We calculated the maximum gap near the Fermi level and maximum atomic spin moment of 6 point defects in crystals that contain oxygen with r2SCAN+D4. The runs were done in the unnamed plane-wave code. The table shows the results. Before these calculations, the structures were relaxed with PBEsol.

```
crystal    crystal structure                                                                  defect  max. gap near the Fermi level (eV)  max. spin moment of an atom (μB)
GaInO3                    R3                                                                  25% Zn                                2.34                             0.147
MgZnO2                  R-3m  Mg vacancy, −1.5% biaxial strain in the (0001) plane, cell of 27 atoms                                3.50                             0.182
Zn3CdSO3                  Pm     Ag-doped, +1.5% biaxial strain in the (001) plane, cell of 32 atoms                                0.41                             0.298
LuGaO3                    Cm                              Ga vacancy (4-fold site), cell of 29 atoms                                2.65                             0.533
AlGa2InO6                 Cm                              Ga vacancy (6-fold site), cell of 29 atoms                                1.77                             0.654
Gd2O3                   Ia-3                                               N-doped, cell of 40 atoms                                2.66                             6.862
```

The maximum atomic spin moment ranges from 0.147 μB for GaInO3 with 25% Zn to 6.862 μB for N-doped Gd2O3. Knowing the maximum gap near the Fermi level does not help to predict the maximum atomic spin moment in this set. The maximum gap near the Fermi level of the Ga vacancy in LuGaO3 is 2.65 eV, that of N-doped Gd2O3 is 2.66 eV. These are almost equal. The maximum atomic spin moment, however, is 0.533 μB for the Ga vacancy in LuGaO3 and 6.862 μB for N-doped Gd2O3.